# Distance to the site's neighbours, substitution energy and change in volume per atom computed for carbon-doped crystals

For this table I ran SevenNet 0.13.0 with SevenNet-0 on 17 carbon-doped crystals and took their distance to the site's neighbours, substitution energy and change in volume per atom from the output.

\begin{tabular}{lrrrrr}
\hline
crystal & crystal structure & defect & mean distance to neighbours (Å) & substitution energy (eV) & change in volume (\%) \\
\hline
Si & C2/m & C-doped, cell of 32 atoms & 1.998 & 1.31 & -3.7 \\
GaSb & zinc blende & C-doped, cell of 32 atoms & 2.210 & 3.38 & -3.7 \\
Al4SbAsP2 & P-42m & C-doped, cell of 32 atoms & 2.009 & 1.99 & -2.9 \\
In3As2P & P3m1 & C-doped, cell of 24 atoms & 2.256 & 3.50 & -2.8 \\
Ga2AsP & C2 & C-doped, cell of 36 atoms & 2.079 & 2.95 & -2.6 \\
YB4 & P4/mbm & C-doped, cell of 40 atoms & 1.739 & 1.35 & -0.4 \\
ZrHf2TiN4 & I4/mmm & C-doped, cell of 32 atoms & 2.232 & 1.27 & 0.3 \\
HfTi4N5 & R-3m & C-doped, cell of 40 atoms & 2.190 & 1.59 & 0.4 \\
Al4PN3 & Pm & C-doped, cell of 32 atoms & 1.920 & 2.19 & 0.5 \\
ZrN & rock salt & C-doped, cell of 32 atoms & 2.298 & 1.30 & 0.5 \\
ZnSnN2 & R3m & C-doped, cell of 28 atoms & 2.127 & 2.11 & 0.5 \\
Sr6GaN5 & P6\_3/mcm & C-doped, cell of 24 atoms & 1.940 & 2.57 & 0.7 \\
Sc4In3N7 & C2/m & C-doped, cell of 28 atoms & 2.304 & 2.21 & 0.8 \\
Sn3N4 & P6\_3/m & C-doped, cell of 28 atoms & 2.108 & 2.44 & 0.9 \\
TiPN3 & Amm2 & C-doped, cell of 30 atoms & 1.699 & 2.69 & 0.9 \\
Ge3N4 & P6\_3/m & C-doped, cell of 28 atoms & 1.865 & 2.31 & 1.2 \\
Li4HN & I4\_1/a & C-doped, cell of 24 atoms & 2.172 & 3.30 & 3.8 \\
\hline
\end{tabular}

Change in volume per atom and substitution energy don't seem to be connected here in any obvious way. The defects are neutral, and their energies are for atoms exchanged with the pure elements.